The following 8 crystals that contain sodium were calculated with r2SCAN in VASP 6.6.1, and the table reports their effective electron mass and band gap. All calculations start from structures relaxed with PBEsol. Unlike the other columns, the mean atomic mass is obtained from the formula rather than from the calculations.

| crystal | structure | electron mass (mₑ) | band gap (eV) | mean atomic mass (u) |
|---|---|---|---|---|
| NaLi2N3O6 | Imm2 | 3.60 | 2.5 | 15 |
| NaLiS2 | C2/m | 0.54 | 1.7 | 24 |
| NaAsF4 | Pmn2_1 | 1.16 | 4.3 | 29 |
| NaSbF6 | Fm-3m | 0.94 | 5.8 | 32 |
| NaMgHBr2 | Pmmm | 0.38 | 4.4 | 42 |
| KNa4LiSb2 | R-3m | 0.14 | 0.8 | 48 |
| NaCrSe2 | R-3m | 0.43 | 1.1 | 58 |
| Na4Ag4Te2SeS | I4mm | 0.13 | 0.7 | 74 |

Of all entries, NaLi2N3O6 shows the largest effective electron mass (3.60 mₑ). At the other end stands Na4Ag4Te2SeS, with 0.13 mₑ. There is a general tendency for the effective electron mass to decrease as the mean atomic mass increases, with some departures from it. The trend does not hold for NaAsF4 and NaLiS2. Although the mean atomic mass of NaAsF4 is higher (29 u compared with 24 u), its effective electron mass of 1.16 mₑ is larger than the 0.54 mₑ of NaLiS2.